### Table of maximum atomic spin moments for crystals that contain europium

The table covers 7 crystals that contain europium. Their maximum atomic spin moments were not measured but calculated, using PBE as implemented in VASP. No calculation was needed for the mean atomic mass, which followed from the formula.

\begin{tabular}{lrrr}
\hline
crystal & structure & max. spin moment of an atom (μB) & mean atomic mass (u) \\
\hline
NaEuCd2 & P4/mmm & 6.62 & 99.9 \\
EuMg2Sb2 & P-3m1 & 6.62 & 88.8 \\
EuAg5 & P6/mmm & 6.61 & 115.2 \\
BaEuO2 & P4/mmm & 6.59 & 80.3 \\
NaEuInHg & P4/nmm & 6.59 & 122.6 \\
Eu2InHg & Heusler & 6.57 & 154.8 \\
EuGa4 & I4/mmm & 6.56 & 86.2 \\
\hline
\end{tabular}

In this set, the maximum atomic spin moment did not follow the mean atomic mass in any clear way.